The formation energy and minimum optical phonon frequency of crystals of three elements

For 9 crystals of three elements, the formation energy and minimum optical phonon frequency were calculated with SevenNet-l3i5 in SevenNet 0.13.0. The values are collected in the following table.

| crystal | formation energy (eV/atom) | min. optical phonon at Γ (cm⁻¹) |
|---|---|---|
| Cu4AgPt (Pm) | -0.04 | 48 |
| CoIrSi (P6_3/mmc) | -0.37 | -87 |
| HfTiC2 (Pmmn) | -0.91 | 125 |
| AuPtSi2 (P2_1/m) | -0.31 | 18 |
| Ti2WN3 (Immm) | -1.14 | -114 |
| HfNbC2 (Pmmn) | -0.80 | 83 |
| NaAuO (P4/mmm) | -0.71 | 93 |
| LiTa3O8 (Pmmn) | -2.73 | -212 |
| CaCuO2 (P4/mmm) | -1.78 | 113 |

The minimum optical phonon frequency ranges from -212 cm⁻¹ for LiTa3O8 to 125 cm⁻¹ for HfTiC2. The formation energy and the minimum optical phonon frequency show no clear relation in this table. Following common practice, the table gives imaginary phonon frequencies as negative numbers, and their presence means the structure is not stable in this form.